Net spin moment per atom, density of states near the Fermi level and degree of spin polarisation near the Fermi level across crystals that contain tin

We calculated net spin moment per atom, density of states near the Fermi level and degree of spin polarisation near the Fermi level for 11 crystals that contain tin with PBEsol, using GPAW 26.7.0. The table gives the results. The underlying structures come from a prior relaxation with PBE.

| crystal | net moment per atom (μB) | DOS within 0.2 eV of the Fermi level (states/eV per atom) | degree of spin polarisation (%) |
|---|---|---|---|
| Mn2CoSn (F-43m) | 1.807 | 1.392 | 55.1 |
| Cr3Fe3Sn2 (P-6m2) | 0.880 | 0.729 | 17.8 |
| La2CoSnO6 (Fm-3m) | 0.287 | 0.615 | 80.8 |
| Ba2RuSnO6 (Fm-3m) | 0.220 | 0.474 | 86.4 |
| Co3SnC (Pm-3m) | 0.322 | 0.806 | 15.7 |
| FeWSn2 (P2_1) | 0.518 | 0.790 | 49.1 |
| MnSnBi (Fmmm) | 1.009 | 0.632 | 19.0 |
| Fe3Sn (Fm-3m) | 1.642 | 0.882 | 42.4 |
| NiCu2SnS4 (I-42m) | 0.082 | 0.701 | 15.6 |
| Mn3Sn (P6_3/mmc) | 1.262 | 0.961 | 12.6 |
| VSi4SnC4 (P3m1) | 0.212 | 0.345 | 1.1 |

Of the crystals listed, Mn2CoSn has the highest density of states near the Fermi level (1.392 states/eV per atom) and VSi4SnC4 the lowest density of states near the Fermi level (0.345 states/eV per atom). The net spin moment per atom and the density of states near the Fermi level largely follow each other: a larger net spin moment per atom usually comes with a higher density of states near the Fermi level. The trend does not hold for MnSnBi and Co3SnC. With 1.009 μB against 0.322 μB, the net spin moment per atom of MnSnBi is larger, while its density of states near the Fermi level, 0.632 states/eV per atom against 0.806 states/eV per atom, is lower. The mean density of states near the Fermi level is 0.995 states/eV per atom for the 3 crystals that contain manganese and 0.668 states/eV per atom for the remainder.